Crystals of space group R-3m compared by density, formation energy, volume per atom and density of states near the Fermi level

Listed below are density, formation energy, volume per atom and density of states near the Fermi level of 11 crystals of space group R-3m. Every value was calculated with PBEsol using VASP 6.6.1.

| crystal | density (g/cm³) | formation energy (eV/atom) | volume per atom (Å³) | DOS within 0.2 eV of the Fermi level (states/eV per atom) |
|---|---|---|---|---|
| NaInH4 | 3.5 | 0.20 | 11.169 | 0.12 |
| Y2BiSb | 7.2 | -1.08 | 29.452 | 0.16 |
| HfTiSi2 | 6.8 | -0.54 | 17.142 | 0.18 |
| VAlC2 | 4.7 | -0.03 | 9.060 | 0.26 |
| Mg2Ni3P | 5.6 | -0.52 | 12.536 | 0.51 |
| Pd3Bi2O2 | 9.8 | -0.27 | 18.706 | 0.56 |
| Ni3Sn2Te2 | 8.5 | -0.16 | 18.634 | 0.68 |
| AlRh | 7.8 | -0.71 | 13.805 | 0.69 |
| Fe2Ni2Pt | 11.8 | 0.01 | 11.987 | 0.83 |
| AlNi2PtIr4 | 17.3 | -0.02 | 13.278 | 1.33 |
| Fe2Co3Ni3 | 9.0 | 0.08 | 10.730 | 1.42 |

In most cases, the density is higher where the density of states near the Fermi level is higher. Against the trend, the density of VAlC2 (4.7 g/cm³) is lower than that of Y2BiSb (7.2 g/cm³), even though the density of states near the Fermi level of VAlC2 is higher, 0.26 states/eV per atom against 0.16 states/eV per atom.

The same kind of exception occurs for AlRh against Pd3Bi2O2. With 0.69 states/eV per atom, AlRh has the higher density of states near the Fermi level of the two (0.56 states/eV per atom for Pd3Bi2O2), while its density of 7.8 g/cm³ is lower than the 9.8 g/cm³ of Pd3Bi2O2. AlNi2PtIr4 shows the highest density here (17.3 g/cm³), NaInH4 the lowest (3.5 g/cm³). On average, the density is 10.4 g/cm³ for the 5 crystals that contain nickel and 6.6 g/cm³ for the others.